For 8 crystals of three elements, the formation energy, net spin moment per atom outside the frozen 4f shells and volume per atom were calculated with PBE using VASP 6.6.1, and the results are given in the table.

\begin{tabular}{lrrrr}
\hline
crystal & structure & formation energy (eV/atom) & net moment per atom, without frozen 4f (μB) & volume per atom (Å³) \\
\hline
Dy3Mg2Mn13 & C2/m & 0.11 & 0.262 & 15.37 \\
DyFe4P12 & Im-3 & -0.61 & 0.000 & 13.84 \\
ErMn4C4 & P4\_2/nmc & 0.07 & 0.000 & 9.21 \\
NdFe4C4 & P4\_2/n & 0.06 & 0.289 & 9.96 \\
ErFe4Sn12 & Im-3 & 0.08 & 0.334 & 23.81 \\
Nd3Fe3Sb7 & P6\_3/m & -0.56 & 0.496 & 24.78 \\
Ho2Co7B3 & P6/mmm & -0.41 & 0.317 & 11.51 \\
NdCr4C4 & P4\_2/nmc & 0.20 & 0.000 & 10.08 \\
\hline
\end{tabular}

The highest formation energy in the table is found for NdCr4C4 (0.20 eV/atom), and the lowest formation energy for DyFe4P12 (-0.61 eV/atom). The net spin moment per atom outside the frozen 4f shells and the formation energy do not appear to be related in any systematic way here. A mean formation energy of 0.11 eV/atom is obtained for the 3 crystals that contain carbon, and one of -0.28 eV/atom for the rest.